**Net spin moment per atom and density of states near the Fermi level of films with (001) faces that contain copper**

Calculated values of net spin moment per atom and density of states near the Fermi level are given below for 8 films with (001) faces that contain copper. All were obtained with r2SCAN using the unnamed plane-wave code. Prior to these calculations, all structures were relaxed using PBEsol.

```
crystal,crystal structure,film,net moment per atom (μB),DOS within 0.2 eV of the Fermi level (states/eV per atom)
CoCu(001),P2/m,12.1 Å,0.9,0.5
Ni4Cu2Pt3(001),–,"12 Å, Cu at the surface",0.4,1.0
AlInCo4Cu2(001),–,"8 Å, In at the surface",0.8,0.6
CoCu3(001),Cmcm,7.0 Å,0.5,0.5
Co2Cu(001),P2/m,18.2 Å,1.2,0.7
Fe3Cu(001),–,"14 Å, Cu at the surface",2.0,0.7
AlCo2Cu(001),C2/c,8.3 Å,0.8,0.6
ZnAlCo4Cu2(001),–,"8 Å, Zn at the surface",0.8,0.6
```

Within this set of crystals, the density of states near the Fermi level shows no evident dependence on the net spin moment per atom. The net spin moment per atom ranges from 0.4 μB for Ni4Cu2Pt3(001) to 2.0 μB for Fe3Cu(001).